Calculated defect formation energy and gap between filled and empty levels for tin vacancies in crystals that contain tin

Below are 8 tin vacancies in crystals that contain tin with their defect formation energy and gap between filled and empty levels. All values were calculated with PBEsol using GPAW 26.7.0.

| crystal | crystal structure | defect | defect formation energy (eV) | gap between filled and empty levels (eV) |
|---|---|---|---|---|
| HfSnO4 | Cmmm | Sn vacancy, −0.75% biaxial strain in the (001) plane, cell of 23 atoms | 10.5 | 2.75 |
| Mg2GeSnN4 | Pc | Sn vacancy, cell of 31 atoms | 8.4 | 0.14 |
| Si2GeSn3N8 | Pm | Sn vacancy (site 2 of 3), cell of 27 atoms | 8.2 | 0.00 |
| SiGeSnN4 | Pm | Sn vacancy (site 1 of 2), cell of 27 atoms | 3.7 | 0.73 |
| GeSnSe4 | I-4 | Sn vacancy, +0.8% biaxial strain in the (001) plane, cell of 29 atoms | 2.5 | 0.67 |
| SiGe5Sn2 | P3m1 | Sn vacancy (next to 4 Ge), cell of 31 atoms | 2.0 | 0.00 |
| Ge2Sn3 | R3m | Sn vacancy (site 2 of 6), cell of 29 atoms | 1.2 | 0.00 |
| Ge3Sn3Te5S | P1 | Sn vacancy (next to 6 Te), cell of 23 atoms | 0.7 | 0.00 |

Where the gap between filled and empty levels is larger, the defect formation energy is mostly higher too. Compare the Sn vacancy in SiGeSnN4 with the Sn vacancy in Mg2GeSnN4: the gap between filled and empty levels is 0.73 eV against 0.14 eV, so larger for the Sn vacancy in SiGeSnN4, while the defect formation energy of the Sn vacancy in SiGeSnN4 is lower, 3.7 eV against 8.4 eV. Energies are given for neutral defects, taking the pure elements as the source and sink of atoms.